## Effective electron masses of crystals that contain zinc

We run LDA calculations in GPAW 26.7.0 on 19 crystals that contain zinc and collect their effective electron masses in the table below. We don't relax the structures in these runs. That step uses rev-vdW-DF2, a different method, and happens first. We work out the mean atomic mass from the formula, so it isn't a result of the calculations.

```
crystal             mean atomic mass (u)  electron mass (mₑ)
ZnSnTe2 (R3m)                     109.82               0.296
ZnSnSe2 (P-6m2)                    85.51               0.478
ZnSnSe2 (R3m)                      85.51               0.345
ZnSnSeS (P-6m2)                    73.78               0.760
ZnGeSeS (P-6m2)                    62.26               0.163
ZnSnS2 (P-6m2)                     62.05               0.643
ZnSnS2 (R3m)                       62.05               0.407
ZnSn3O4 (Cm)                       60.69               0.449
ZnSn3O4 (P4mm)                     60.69               0.564
Zn2GePbO4 (P4mm)                   59.32               0.720
ZnGe2Sn3O6 (P4mm)                  55.23               0.482
ZnSnO2 (Cm)                        54.02               0.650
ZnSnO2 (Aem2)                      54.02               0.653
Zn2Ge3Sn3O8 (P4mm)                 52.05               0.664
ZnCl2 (R-3m)                       45.43               0.341
ZnGeO2 (P4mm)                      42.50               0.986
ZnGeO2 (P4/nmm)                    42.50               0.488
ZnGeO2 (Cmc2_1)                    42.50               0.350
ZnGeO2 (C2/m)                      42.50               0.207
```

ZnGeO2 (P4mm) has the largest effective electron mass in the table, 0.986 mₑ, and ZnGeSeS has the smallest, 0.163 mₑ. We find no clear link between effective electron mass and mean atomic mass across this table.